### Table of pair interaction energy and maximum gap near the Fermi level for point defects in crystals that contain oxygen

Listed below are 16 point defects in crystals that contain oxygen with their pair interaction energy and maximum gap near the Fermi level, all calculated in the unnamed code with PBEsol.

| crystal | crystal structure | defect | pair interaction energy, negative for attraction (eV) | max. gap near the Fermi level (eV) |
|---|---|---|---|---|
| BaO2 | I4/mmm | close pair of B dopants, cell of 24 atoms | 4.7 | 1.345 |
| Ca2Ta2O7 | Fd-3m | far pair of S dopants, cell of 44 atoms | 0.3 | 1.203 |
| Al3GaO6 | Cm | middle pair of N dopants, cell of 30 atoms | 0.2 | 2.309 |
| GaAgO2 | R-3m | far pair of Al dopants, cell of 52 atoms | 0.0 | 0.792 |
| Y3TaO7 | Cmcm | far pair of La dopants, cell of 44 atoms | 0.0 | 3.617 |
| Mg2GeO4 | spinel | middle pair of Cd dopants, cell of 56 atoms | -0.2 | 2.541 |
| ScInCdO4 | R3m | far pair of N dopants, cell of 28 atoms | -0.4 | 0.369 |
| Si2N2O | Cmc2_1 | far pair of Nb dopants, cell of 40 atoms | -0.4 | 2.473 |
| BiVO4 | I4_1/a | far pair of Cl dopants, cell of 24 atoms | -0.4 | 1.783 |
| K2TaSbO6 | Fm-3m | close pair of N dopants, cell of 40 atoms | -0.5 | 1.160 |
| ZrTiPb2O6 | P4mm | middle pair of Cl dopants, cell of 30 atoms | -1.0 | 2.412 |
| LuVO4 | I4_1/a | middle pair of Se dopants, cell of 24 atoms | -1.3 | 1.307 |
| LuYTa2O8 | C2 | close pair of N dopants, cell of 24 atoms | -1.9 | 2.312 |
| Y2TaNbO8 | C2 | close pair of N dopants, cell of 24 atoms | -2.0 | 1.950 |
| LiC2O2 | C2/m | far pair of P dopants, cell of 50 atoms | -2.5 | 1.794 |
| BeO | wurtzite | close pair of P dopants, cell of 32 atoms | -4.6 | 2.710 |

BaO2 (close pair of B dopants) has the highest pair interaction energy in the table (4.7 eV). The lowest belongs to BeO (close pair of P dopants) (-4.6 eV). The maximum gap near the Fermi level and the pair interaction energy vary here without a clear connection.